Below are the calculated formation energy and elastic constant C13 of 13 crystals that contain bismuth. All values were obtained with PBE in Quantum ESPRESSO.

| crystal | structure | formation energy (eV/atom) | C13 (GPa) |
|---|---|---|---|
| V2MnCoBi2 | R3m | 0.235 | 115.8 |
| LuBiO3 | P3m1 | -2.293 | 101.6 |
| InBiN2 | R-3m | 0.597 | 84.4 |
| InBiN2 | P4/mmm | 0.629 | 83.3 |
| Li2NbBiO6 | R-3 | -1.864 | 82.8 |
| ScAl2BiO6 | R3 | -2.588 | 69.4 |
| Sc2AlBiO6 | R-3 | -2.657 | 61.2 |
| La2AlBiO6 | R-3 | -2.660 | 57.1 |
| LaBiS3 | P3m1 | -1.202 | 44.6 |
| Al2BiAs | P-4m2 | -0.149 | 32.9 |
| Ga4BiSb3 | P-4m2 | -0.113 | 27.6 |
| NaBiF4 | R-3m | -2.519 | 23.1 |
| NaLaBiI | P4/mmm | -1.084 | 10.4 |

The formation energy varies without clear dependence on the elastic constant C13 in this table. The mean elastic constant C13 is 37.4 GPa among the 3 crystals that contain lanthanum and 68.2 GPa among the others. V2MnCoBi2 shows the highest elastic constant C13, 115.8 GPa, while NaLaBiI shows the lowest elastic constant C13, 10.4 GPa.